We calculated the formation energy, density and mean nearest-neighbour distance of 7 crystals that contain platinum with PBE, using VASP, and collected the results in the table. Unlike the other columns, the mean atomic mass comes from the chemical formula, not from the calculations.

```
crystal,formation energy (eV/atom),density (g/cm³),mean nearest-neighbour distance (Å),mean atomic mass (u)
InPt5Si (P4/mmm),-0.53,16.29,2.5700,160
Co3Cu2Pt2 (I4/mmm),-0.05,12.96,2.5410,99
FeCo2Pt (Cm),-0.05,12.24,2.5369,92
MnFe2CoNi2Pt2 (C2/m),-0.12,11.86,2.6141,92
CePt2Si2 (P4/nmm),-1.09,10.93,2.6010,117
PtS (P4_2/mmc),-0.43,9.91,2.3337,114
ZnPtSe2 (C2/m),-0.30,8.03,2.4361,105
```

Compare the formation energy and mean atomic mass columns: a higher formation energy tends to go with a lower mean atomic mass. One pair that goes against it is Co3Cu2Pt2 (formation energy -0.05 eV/atom, mean atomic mass 99 u) and MnFe2CoNi2Pt2 (formation energy -0.12 eV/atom, mean atomic mass 92 u). Co3Cu2Pt2 has the higher formation energy, yet its mean atomic mass is higher. Take the 3 crystals that contain cobalt. Their mean formation energy is -0.07 eV/atom, against -0.59 eV/atom for the others.